The table below lists the band gap, density and mean nearest-neighbour distance of 9 crystals that contain zinc, all calculated with PBEsol in Quantum ESPRESSO 7.5.

```
crystal,band gap (eV),density (g/cm³),mean nearest-neighbour distance (Å)
ZnPbS2 (P4/mmm),0.0,6.6,2.75
ZnHg3Se4 (P3m1),0.0,7.5,2.58
ZnCuW2O8 (P2),0.0,8.0,1.88
Zn3In (Cu3Au type),0.0,7.7,2.87
Zn3Cd2TeS4 (R3m),0.0,4.9,2.40
Y4MgZnSe8 (F-43m),0.6,4.8,2.61
Zn3BeTe4 (P3m1),1.6,5.6,2.55
ScZn2CuS4 (I-42m),1.6,3.9,2.31
ZnCdCl4 (I-4),3.5,3.2,2.30
```

There is a tendency for a larger band gap to go with a lower density. It is a tendency, not a strict rule. Compare Zn3BeTe4 with Y4MgZnSe8: the band gap is 1.6 eV for Zn3BeTe4 and 0.6 eV for Y4MgZnSe8, so Zn3BeTe4 has the larger band gap. Even so, its density of 5.6 g/cm³ is higher than the 4.8 g/cm³ of Y4MgZnSe8. Of the crystals in the table, ZnCuW2O8 has the highest density (8.0 g/cm³) and ZnCdCl4 the lowest density (3.2 g/cm³).

Expect PBEsol band gaps to be smaller than what is measured, as is usually the case.